The table below gives the defect formation energy and density of states near the Fermi level for 11 hafnium vacancies. All values were obtained from r2SCAN calculations carried out in VASP.

```
crystal      crystal structure                                      defect  defect formation energy (eV)  DOS within 0.4 eV of the Fermi level (states/eV per atom)
HfTaC2                    R-3m                Hf vacancy, cell of 27 atoms                         6.098                                                      0.184
HfCr2                 P6_3/mmc                Hf vacancy, cell of 35 atoms                         5.630                                                      1.003
HfBe2                   P6/mmm                Hf vacancy, cell of 35 atoms                         4.842                                                      0.503
ZrHf2TiC2N2             P4/mmm                Hf vacancy, cell of 31 atoms                         6.573                                                      0.237
Zr3HfCN3                  Pmmm                Hf vacancy, cell of 31 atoms                         3.097                                                      0.225
ZrHfV4                   F-43m                Hf vacancy, cell of 23 atoms                         2.914                                                      1.362
Hf2InC                P6_3/mmc                Hf vacancy, cell of 31 atoms                         5.278                                                      0.399
ZrHfTiN3                  P3m1                Hf vacancy, cell of 23 atoms                         2.680                                                      0.305
Hf3NbC4                   R-3m  Hf vacancy (site 2 of 2), cell of 31 atoms                         9.342                                                      0.269
HfTi2CN2                 P-3m1                Hf vacancy, cell of 23 atoms                         3.297                                                      0.210
HfAlNi                   P-62m                Hf vacancy, cell of 26 atoms                         3.537                                                      0.509
```

Among the crystals considered, the Hf vacancy in Hf3NbC4 has the highest defect formation energy (9.342 eV), whereas the Hf vacancy in ZrHfTiN3 has the lowest defect formation energy (2.680 eV). Within this set, the density of states near the Fermi level and the defect formation energy show no clear relation to each other. Only neutral defects are considered here, and the energies assume that atoms are exchanged with the pure elements.